## Shear modulus, bulk modulus and formation energy for a set of crystals of space group Amm2 that contain oxygen

For 11 crystals of space group Amm2 that contain oxygen, we calculated the shear modulus, bulk modulus and formation energy with MACE-MPA-0 as implemented in MACE 0.3.16.

| crystal | shear modulus (GPa) | bulk modulus (GPa) | formation energy (eV/atom) |
|---|---|---|---|
| Na12CuAgAu2O8 | 15.6 | 37.17 | −1.18 |
| KHf2AlO6 | 25.1 | 59.15 | −3.02 |
| ZrTiPb2O6 | 25.2 | 65.00 | −2.52 |
| Li8SnPbO8 | 40.6 | 73.41 | −1.85 |
| CaTi2SnO6 | 44.4 | 77.28 | −2.90 |
| SrSn2PbO6 | 73.1 | 122.82 | −1.95 |
| La2YScO6 | 49.1 | 124.28 | −3.62 |
| Hf4ZnCdO10 | 49.0 | 134.60 | −3.09 |
| KScNb2O6 | 54.8 | 137.15 | −2.64 |
| SrCaRu2O6 | 67.1 | 150.72 | −1.92 |
| ZnCdSi4O10 | 69.9 | 167.75 | −2.31 |

Na12CuAgAu2O8 shows the highest formation energy, −1.18 eV/atom. At the other end, La2YScO6 has the lowest formation energy, −3.62 eV/atom. The data give no clear sign that the formation energy depends on the bulk modulus. With bulk modulus values of 122.82 GPa and 124.28 GPa, SrSn2PbO6 and La2YScO6 are close in bulk modulus. Their formation energy values, −1.95 eV/atom and −3.62 eV/atom, are clearly apart.